Density, lattice parameter a, product of resistivity and mean free path and electron mean free path at 300 K of crystals with the cubic Laves structure

The table lists density, lattice parameter a, product of resistivity and mean free path and electron mean free path at 300 K for 10 crystals with the cubic Laves structure, all calculated with r2SCAN in the unnamed plane-wave code.

| crystal | density (g/cm³) | a (Å) | resistivity × mean free path (×10⁻¹⁶ Ω m²) | electron mean free path at 300 K (nm) |
|---|---|---|---|---|
| Cu2Pt | 14.152 | 6.712 | 9.726 | 21.2 |
| LiPt2 | 13.127 | 7.379 | 12.522 | 8.7 |
| NaAu2 | 11.445 | 7.851 | 15.311 | 15.1 |
| TaNb2 | 10.974 | 7.629 | 12.955 | 4.9 |
| YRh2 | 9.287 | 7.498 | 16.537 | 6.7 |
| InCu2 | 9.148 | 7.056 | 12.343 | 19.2 |
| NaAg2 | 6.390 | 7.917 | 13.848 | 23.6 |
| NaIn2 | 5.118 | 8.688 | 12.701 | 4.3 |
| YAl2 | 3.918 | 7.853 | 17.689 | 7.6 |
| SrAl2 | 3.332 | 8.265 | 13.351 | 8.2 |

The highest density in the table is that of Cu2Pt (14.152 g/cm³), the lowest that of SrAl2 (3.332 g/cm³). Where the density is higher, the lattice parameter a tends to be smaller. Against the trend, NaAu2 has a lattice parameter a of 7.851 Å, larger than the 7.056 Å of InCu2, even though its density of 11.445 g/cm³ is higher than the 9.148 g/cm³ of InCu2.